Calculated values of change in volume per atom, distance to the site's neighbours and substitution energy are given for 8 mercury-doped crystals. The calculations used r2SCAN in the unnamed code.

```
crystal   crystal structure                      defect  change in volume (%)  mean distance to neighbours (Å)  substitution energy (eV)
AlGa2N3              P6_3mc  Hg-doped, cell of 36 atoms                  2.31                             2.21                     5.563
InAgO2                 R-3m  Hg-doped, cell of 28 atoms                  1.25                             2.34                     4.798
InN                wurtzite  Hg-doped, cell of 36 atoms                  0.64                             2.29                     3.753
CdSe            zinc blende  Hg-doped, cell of 32 atoms                  0.17                             2.68                     1.044
TiAl2              I4_1/amd  Hg-doped, cell of 24 atoms                  1.34                             2.85                     0.930
Al6InSb7                R3m  Hg-doped, cell of 56 atoms                 -0.24                             2.77                     0.905
InNi                 P6/mmm  Hg-doped, cell of 36 atoms                  0.11                             2.64                     0.861
Sc6InCd               P-6m2  Hg-doped, cell of 48 atoms                 -0.37                             3.17                     0.377
```

Values of substitution energy range from 0.377 eV for Hg-doped Sc6InCd to 5.563 eV for Hg-doped AlGa2N3. The change in volume per atom and the substitution energy broadly move together: crystals with a larger change in volume per atom generally have a higher substitution energy. Hg-doped TiAl2 and Hg-doped InN run against this: Hg-doped TiAl2 has the larger change in volume per atom (1.34 % against 0.64 %), yet its substitution energy is lower, 0.930 eV against 3.753 eV. Energies are given for neutral defects, taking the pure elements as the source and sink of atoms.